A table of band gap on the k-point mesh and maximum atomic spin moment for crystals of space group P4_2nm

Using VASP with r2SCAN, the band gap on the k-point mesh and maximum atomic spin moment were calculated for 11 crystals of space group P4_2nm, and the table below gives the values. Structural relaxation had already been done with PBE+U, and the calculations use those structures. A gap below 0.1 eV counts as zero. As for the mean atomic mass, it follows from the formula rather than from the calculations.

```
crystal	gap on the k-point mesh (eV)	mean atomic mass (u)	max. spin moment of an atom (μB)
NaCrCoF6	2.0	27.5	2.9
NaNiRhF6	1.9	33.2	1.8
TlCoRhF6	1.3	53.4	2.8
FeNiAgF6	1.1	37.4	4.2
LiZnCoF6	1.1	27.2	3.2
VFeSbO6	0.7	36.1	4.1
NaCoPtF6	0.6	43.4	2.8
NaMnCuF6	0.5	28.4	3.8
LiFeRhF6	0.5	31.1	3.8
VCoTeO6	0.4	37.1	2.7
LiNi2F6	0.0	26.5	2.1
```

The band gap on the k-point mesh spans from 0.0 eV for LiNi2F6 up to 2.0 eV for NaCrCoF6. Judging from these values, mean atomic mass and band gap on the k-point mesh are not related in any evident manner. Close in mean atomic mass (27.5 u and 27.2 u), the crystals NaCrCoF6 and LiZnCoF6 are far apart in band gap on the k-point mesh, at 2.0 eV and 1.1 eV. Some of these crystals exist only on paper, and calculations like these do not show which of them can be made.